We calculated the volume per atom and density of 16 elemental crystals with PBE, using the unnamed plane-wave code, and collected the results in the table below.

```
crystal      volume per atom (Å³)  density (g/cm³)
Ir (Pm-3m)                  16.98             18.8
Sn (P6/mmm)                 27.86              7.1
As (Pmmn)                   20.84              6.0
P (P4_122)                  23.98              2.1
Br (Pm-3n)                  26.50              5.0
Ta (fcc)                    18.85             15.9
Ge (P6mm)                   28.13              4.3
Rh (fcc)                    14.07             12.2
Sn (C2/m)                   27.62              7.1
Rb (bcc)                    91.19              1.6
Cd (fcc)                    22.85              8.2
Ba (Fmmm)                   63.42              3.6
I (bcc)                     35.86              5.9
Sr (fcc)                    54.78              2.7
S (diamond)                 24.29              2.2
V (P-3m1)                   13.85              6.1
```

Where the density is higher, the volume per atom is usually smaller. Compare I and P. The density is 5.9 g/cm³ for I and 2.1 g/cm³ for P, so I has the higher density. Still, its volume per atom of 35.86 Å³ is larger than the 23.98 Å³ of P. I is the denser of the two although it has the larger volume per atom. The reason is that its atoms are heavier on average, 126.9 u against 31.0 u for P. By density, Ir comes out on top with 18.8 g/cm³ and Rb at the bottom with 1.6 g/cm³. With PBE, expect slightly larger volumes than measured, and therefore slightly lower densities.